**Comparison of density of states near the Fermi level and work function across films with (0001) faces**

Listed below are 8 films with (0001) faces with their density of states near the Fermi level and work function. All values were computed with r2SCAN using VASP. Relaxation of the structures was done separately, with PBEsol, before the present calculations.

\begin{tabular}{lrrrr}
\hline
crystal & crystal structure & film & DOS within 0.2 eV of the Fermi level (states/eV per atom) & work function (eV) \\
\hline
ReW3(0001) & R-3m & 5.4 Å & 0.81 & 4.3 \\
Cd(0001) & hcp & 13.2 Å & 0.20 & 3.9 \\
BaPb3(0001) & R-3m & 22.9 Å & 0.45 & 3.1 \\
TaSi2(0001) & P6\_422 & 6.6 Å & 0.77 & 4.2 \\
La(0001) & P6\_3/mmc & 5.9 Å & 1.24 & 3.4 \\
TaCo3(0001) & R-3m & 4.1 Å & 0.69 & 4.9 \\
NbSi2(0001) & P6\_422 & 8.8 Å & 0.71 & 4.0 \\
VSi2(0001) & P6\_222 & 16.9 Å & 0.73 & 4.2 \\
\hline
\end{tabular}

The work function ranges from 3.1 eV for BaPb3(0001) to 4.9 eV for TaCo3(0001). The data give no clear trend of work function with density of states near the Fermi level.